Using r2SCAN in VASP 6.6.1, I worked out the change in volume per atom and distance to the site's neighbours for 13 lead-doped crystals that contain oxygen, and these calculated values make up the table below.

```
crystal,crystal structure,defect,change in volume (%),mean distance to neighbours (Å)
LaAlO3,R-3c,"Pb-doped, cell of 40 atoms",0.21,2.699
Sr2HfSnO6,I4/m,"Pb-doped, cell of 40 atoms",1.27,2.132
ZrO2,P2_1/c,"Pb-doped, cell of 24 atoms",1.64,2.226
Ag2CO3,P2_1/m,"Pb-doped, cell of 36 atoms",2.64,2.438
SrTiO3,I4/mcm,"Pb-doped, cell of 40 atoms",2.76,2.106
Sc2GaInO6,R3,"Pb-doped, cell of 40 atoms",3.29,2.312
Na2TaO3,C2/m,"Pb-doped, cell of 36 atoms",3.32,2.481
AlGa2InO6,R3,"Pb-doped, cell of 40 atoms",3.72,2.266
GaCuSn2O6,R3,"Pb-doped, cell of 40 atoms",4.01,2.418
Na3ClO,Pm-3m,"Pb-doped, cell of 40 atoms",4.24,2.362
LiTaO3,R3c,"Pb-doped, cell of 40 atoms",5.89,2.513
SrLaAlO4,I4mm,"Pb-doped, cell of 35 atoms",6.53,2.222
NaIO2F2,Cmcm,"Pb-doped, cell of 24 atoms",7.18,2.437
```

Knowing the distance to the site's neighbours of a crystal in this table does not say much about its change in volume per atom. Of the crystals in the table, Pb-doped NaIO2F2 has the largest change in volume per atom (7.18 %) and Pb-doped LaAlO3 has the smallest change in volume per atom (0.21 %). Pb-doped ZrO2 (distance to the site's neighbours 2.226 Å) and Pb-doped SrLaAlO4 (distance to the site's neighbours 2.222 Å) are nearly identical in distance to the site's neighbours but not in change in volume per atom, which is 1.64 % and 6.53 % respectively.